Below are 9 crystals of space group Cc. For each, the formation energy and minimum direct gap were calculated. The calculations used LDA in GPAW.

```
crystal   formation energy (eV/atom)  minimum direct gap (eV)
Ga2S3                          −0.76                     1.66
SiGeN2O                        −1.35                     3.93
Ga2Te3                         −0.27                     0.51
TiSiN2O                        −1.93                     2.56
HfSiN2O                        −2.08                     3.64
Zn3SeS2                        −0.83                     1.83
ZnCdSb3I                       −0.20                     0.96
MgZn2S3                        −1.10                     2.47
SiO2                           −3.03                     5.56
```

The formation energy is highest for ZnCdSb3I and lowest for SiO2. The values are −0.20 eV/atom and −3.03 eV/atom. The formation energy tends to fall as the minimum direct gap rises. It is mostly lower where the minimum direct gap is larger. Check SiGeN2O and TiSiN2O for yourself. SiGeN2O has the larger minimum direct gap (3.93 eV, against 2.56 eV for TiSiN2O), yet its formation energy (−1.35 eV/atom) is higher than that of TiSiN2O (−1.93 eV/atom). Averaged over the 4 crystals that contain oxygen, the formation energy is −2.10 eV/atom. Averaged over the others, it is −0.63 eV/atom.